Here we collect 9 sheets that contain arsenic together with their energy above the bulk and band gap. Every value was calculated with PBE+D3(BJ), using Quantum ESPRESSO.

```
crystal            form  energy above the bulk (J/m²)  band gap (eV)
AsI3           4 layers                         0.224           1.94
GaB3AsN3   single layer                         0.419           0.40
Hg3AsSe4I      2 layers                         0.425           1.22
Si3As2O9       2 layers                         0.471           5.08
As4Se3S3       2 layers                         0.481           0.83
BiAsTe2Se      2 layers                         0.497           0.42
As2TeC2        2 layers                         0.660           0.00
Ga2SbAs        2 layers                         0.715           0.00
GaAsP2         2 layers                         1.015           0.00
```

Averaged over the 3 crystals that contain gallium, the band gap is 0.13 eV, compared with 1.58 eV for the remaining crystals. Crystals with a larger band gap mostly have a lower energy above the bulk. Si3As2O9 and GaB3AsN3 go against this. Although Si3As2O9 has the larger band gap of the two (5.08 eV and 0.40 eV), its energy above the bulk of 0.471 J/m² is higher than the 0.419 J/m² of GaB3AsN3.